## Results for point defects in crystals that contain sulfur: gap between filled and empty levels and outward shift of the neighbours

For 8 point defects in crystals that contain sulfur, the gap between filled and empty levels and outward shift of the neighbours were calculated with rev-vdW-DF2 in VASP. The results are given below.

\begin{tabular}{lrrrr}
\hline
crystal & crystal structure & defect & gap between filled and empty levels (eV) & mean outward shift of neighbours (Å) \\
\hline
W2TeSeS2 & P3m1 & Se-on-Te antisite, cell of 24 atoms & 0.6 & -0.028 \\
Pb2SeS & P4/nmm & Se-on-Pb antisite (next to 1 S and 5 Se), cell of 32 atoms & 0.2 & -0.002 \\
WS2 & P6\_3/mmc & S-on-W antisite, cell of 24 atoms & 0.2 & 0.025 \\
Ge2SeS & Pmn2\_1 & Ge-on-Se antisite, cell of 32 atoms & 0.1 & 0.026 \\
SbS & P-3m1 & Sb-on-S antisite (site 3 of 3), cell of 36 atoms & 0.0 & 0.070 \\
PdSeS & P2\_1/c & S-on-Se antisite, cell of 24 atoms & 0.0 & -0.046 \\
PdPtSe2S2 & P2\_1 & Pt vacancy, cell of 23 atoms & 0.0 & 0.063 \\
W2Te2SeS & P3m1 & W-on-Te antisite (site 2 of 2), cell of 24 atoms & 0.0 & -0.155 \\
\hline
\end{tabular}

- The Sb-on-S antisite in SbS shows the largest outward shift of the neighbours in the table (0.070 Å). The smallest outward shift of the neighbours belongs to the W-on-Te antisite in W2Te2SeS (-0.155 Å).
- In this set, the outward shift of the neighbours does not follow the gap between filled and empty levels in any clear way.
- Crystals that contain tungsten, 3 in total, average -0.053 Å in outward shift of the neighbours, compared with 0.022 Å for the remaining ones.